### Table of Grüneisen parameter, Young's modulus, Poisson's ratio and elastic constant C44 for crystals of three elements

This table holds the Grüneisen parameter, Young's modulus, Poisson's ratio and elastic constant C44 that I calculated for 9 crystals of three elements. The calculations were done with PET-OMAD-S in UPET.

```
crystal            Grüneisen parameter at 300 K  Young's modulus (GPa)  Poisson's ratio  C44 (GPa)
TaNbMo2 (P4/mmm)                            1.8                  151.4           0.3789      40.98
Ga2SbP (I-42d)                              0.7                   93.2           0.2545      50.15
YRu3B2 (P6/mmm)                             2.0                  255.4           0.3115     110.68
AlCuAg (P3m1)                               1.2                  133.4           0.2990      52.65
TaCo2Rh (P4/mmm)                            1.3                  355.2           0.2573     182.73
LiHF2 (R-3m)                                1.6                   56.8           0.3115      10.01
LiCo2Ge (Heusler)                           1.6                  247.6           0.2496     124.06
MgZn2Te3 (I-4m2)                            0.9                   47.4           0.3178      23.25
ZnCdSe2 (R3m)                               0.6                   55.5           0.3326      18.29
```

The largest value of elastic constant C44 in this set, 182.73 GPa, is that of TaCo2Rh. The smallest, 10.01 GPa, is that of LiHF2. Sorting by Young's modulus shows a tendency: the crystals with a higher Young's modulus mostly have a higher elastic constant C44. An exception is LiHF2: its Young's modulus (56.8 GPa) is higher than that of MgZn2Te3 (47.4 GPa), yet its elastic constant C44 (10.01 GPa) is lower than that of MgZn2Te3 (23.25 GPa).